## Crystals of space group P6_3/mmc that contain selenium: band gaps

The following table contains calculated band gaps for 8 crystals of space group P6_3/mmc that contain selenium. The calculations used r2SCAN as implemented in VASP 6.6.1. The mean atomic mass given in the table derives from the formula alone.

```
crystal  mean atomic mass (u)  band gap (eV)
CaSe                    59.52            2.9
PbSe                   143.09            1.5
CdSe                    95.69            0.7
SnSe                    98.84            0.6
Se                      78.97            0.0
SiSe3                   66.25            0.0
BiSe2                  122.31            0.0
SnSe2                   92.22            0.0
```

Among the crystals listed, the band gap gives no clear indication of the mean atomic mass.